# Shear modulus, Poisson's ratio and formation energy across crystals of two elements

Let me start with what is in the table: 14 crystals of two elements and their shear modulus, Poisson's ratio and formation energy, each value from a UPET 0.3.1 calculation with PET-OMat-S.

\begin{tabular}{lrrr}
\hline
crystal & shear modulus (GPa) & Poisson's ratio & formation energy (eV/atom) \\
\hline
LiAu2 (CdI2 type) & 17 & 0.409 & -0.3500 \\
Pd3Pt (Cu3Au type) & 45 & 0.386 & -0.0352 \\
Co9Pd (Amm2) & 85 & 0.272 & 0.0222 \\
NbAl5 (P6\_322) & 78 & 0.201 & -0.2201 \\
TaAs (NiAs type) & 100 & 0.248 & -0.4137 \\
HgS (rock salt) & 22 & 0.340 & 0.0412 \\
PtPb2 (I4/mcm) & 13 & 0.407 & -0.1518 \\
AgPb (P4/nmm) & 14 & 0.367 & 0.0321 \\
ThCo2 (P6/mmm) & 31 & 0.364 & -0.2307 \\
ThFe2 (cubic Laves) & 13 & 0.411 & -0.0126 \\
Co4Ir (C2/m) & 100 & 0.255 & 0.0395 \\
Nb3Al5 (P4/mmm) & 60 & 0.309 & -0.3028 \\
CuRu3 (Cu3Au type) & 91 & 0.335 & 0.3605 \\
Zn3Pt2 (P6\_3/mmc) & 18 & 0.418 & -0.3126 \\
\hline
\end{tabular}

If we look down the formation energy column, CuRu3 has the highest formation energy, 0.3605 eV/atom, while TaAs has the lowest formation energy, -0.4137 eV/atom. Here the Poisson's ratio doesn't say much about the formation energy, and the two don't line up in any clear way. In Poisson's ratio, HgS and CuRu3 are almost level, 0.340 against 0.335. In formation energy they are clearly apart, 0.0412 eV/atom against 0.3605 eV/atom.